The table lists the density and lattice parameter a of 8 crystals of space group Im-3m that contain gold, calculated with r2SCAN in the unnamed plane-wave code. The column of mean atomic mass is derived from the formula rather than calculated.

| crystal | density (g/cm³) | mean atomic mass (u) | a (Å) |
|---|---|---|---|
| NbAu7 | 17.300 | 184.0 | 6.5616 |
| Au3W5 | 19.168 | 188.8 | 6.3959 |
| Au7Mo | 17.198 | 184.3 | 6.5792 |
| Au7W | 18.756 | 195.3 | 6.5162 |
| Au5W3 | 18.957 | 192.0 | 6.4566 |
| FeAu7 | 17.410 | 179.3 | 6.4924 |
| Mg4Ag3Au | 7.188 | 77.2 | 6.5842 |
| TaAu7 | 18.409 | 195.0 | 6.5529 |

- The lattice parameter a and the density tend to move in opposite directions across the table.
- An exception is Au7W: its lattice parameter a is larger than that of FeAu7 (6.5162 Å against 6.4924 Å), yet its density is higher (18.756 g/cm³ against 17.410 g/cm³).
- Among the crystals, 3 contain tungsten. Their mean lattice parameter a is 6.4562 Å, that of the others 6.5541 Å.
- Nearly equal in lattice parameter a (6.5792 Å and 6.5842 Å), Au7Mo and Mg4Ag3Au differ clearly in density (17.198 g/cm³ and 7.188 g/cm³).
- The lattice parameter a of Mg4Ag3Au, 6.5842 Å, is the largest in the table, and that of Au3W5, 6.3959 Å, is the smallest.